### Crystals of space group Pnma: volume per atom and minimum direct gap

The table lists the volume per atom and minimum direct gap of 12 crystals of space group Pnma, calculated with PBE in the unnamed code. Only the mean atomic mass is not a calculated value. It is derived from the formula.

```
crystal	volume per atom (Å³)	minimum direct gap (eV)	mean atomic mass (u)
BaI2	44.0	3.53	130.38
BaBr2	35.5	4.42	99.05
BaCl2	30.4	5.15	69.41
BiSbSe3	30.3	0.96	113.53
TiO2	17.0	3.19	26.62
HfSO5	16.3	4.24	41.51
SrF2	15.4	7.00	41.87
NaCaAsO4	14.8	3.70	28.86
TiSO5	14.1	2.19	22.85
ZnSnO3	11.5	1.11	46.42
YAlO3	10.4	5.69	32.78
MgSiO3	8.4	5.54	20.08
```

The mean atomic mass mostly follows the volume per atom. A crystal whose volume per atom is larger usually also has a higher mean atomic mass. Compare TiO2 and ZnSnO3: the volume per atom of TiO2 is larger (17.0 Å³ against 11.5 Å³), while its mean atomic mass of 26.62 u is lower than the 46.42 u of ZnSnO3. Crystals that contain barium (3 of them) average 36.6 Å³ in volume per atom, compared with 15.4 Å³ for the remaining entries.